Listed below are the Debye temperature, density, maximum zone-centre phonon frequency without LO shift and shear modulus of 16 crystals that contain bismuth. All values were calculated with SevenNet-l3i5 in SevenNet.

```
crystal,structure,elastic Debye temperature (K),density (g/cm³),"max. phonon at Γ, no LO shift (cm⁻¹)",shear modulus (GPa)
NaTi2BiO6,P4/mmm,523,5.931,769.08,76.0
NiBiO3,cubic perovskite,410,9.522,621.87,71.1
Sr2FeBiO6,P4/mmm,457,6.333,688.45,70.4
GaBiO3,Imma,367,8.978,631.09,57.2
Ba2NbBiO6,P4/mmm,373,6.815,634.82,55.8
GaBiO3,P6_3/mmc,334,7.825,633.34,44.8
LaTi2BiO6,P4/mmm,352,7.225,645.00,42.5
La2AlBiO6,R-3,333,7.178,580.00,41.6
Al3BiO6,Cm,357,5.268,753.17,31.6
Al2BiP,R-3m,250,5.702,276.75,24.7
Na2Pb6BiSbO12,R-3,212,8.424,566.17,21.6
KRu2BiO6,Imm2,245,7.234,608.07,20.4
RbBiF4,R-3m,230,5.428,418.21,18.4
LiBiO3,R-3,225,6.708,578.11,16.6
Ba2Bi2Se3O2,C2/m,172,6.451,513.76,15.8
BaVBi2,I4/mmm,140,7.576,160.76,13.7
```

Of all entries, NaTi2BiO6 has the highest maximum zone-centre phonon frequency without LO shift and BaVBi2 the lowest maximum zone-centre phonon frequency without LO shift, with 769.08 cm⁻¹ and 160.76 cm⁻¹. As a tendency, a higher Debye temperature is found together with a higher maximum zone-centre phonon frequency without LO shift. LaTi2BiO6 runs against this tendency: its maximum zone-centre phonon frequency without LO shift is higher than that of NiBiO3 (645.00 cm⁻¹ vs. 621.87 cm⁻¹), but its Debye temperature is lower (352 K vs. 410 K). For the 13 crystals that contain oxygen, the mean maximum zone-centre phonon frequency without LO shift is 632.53 cm⁻¹, compared with 285.24 cm⁻¹ for the rest.